We calculate the work function and maximum atomic spin moment of 13 single layers with PBEsol, using CP2K 2026.2, and collect the results in the table below.

```
crystal     work function (eV)  max. spin moment of an atom (μB)
MnAsS3                    4.92                               2.5
NiO                       5.00                               0.9
MnPSe3                    4.92                               4.4
NiTe                      4.52                               0.1
Hf2MoSnS8                 5.94                               0.5
MnFeP2O6                  5.85                               4.8
ReSeS                     4.19                               0.0
VCr2Te4Se2                4.83                               2.9
MnBrO                     5.77                               4.0
TiVSnS6                   6.04                               1.0
V3SnS8                    5.70                               1.2
FeRuTeC                   3.74                               1.6
ZrVS4                     5.93                               1.1
```

Of all entries, MnFeP2O6 shows the largest maximum atomic spin moment (4.8 μB) and ReSeS the smallest (0.0 μB). Knowing the work function of a crystal here tells you little about its maximum atomic spin moment.

Split the table into the 4 crystals that contain manganese and the rest. The mean maximum atomic spin moment is 3.9 μB in the first group and 1.0 μB in the second. MnBrO (5.77 eV) and V3SnS8 (5.70 eV) hardly differ in work function. Their maximum atomic spin moment values, 4.0 μB and 1.2 μB, differ clearly.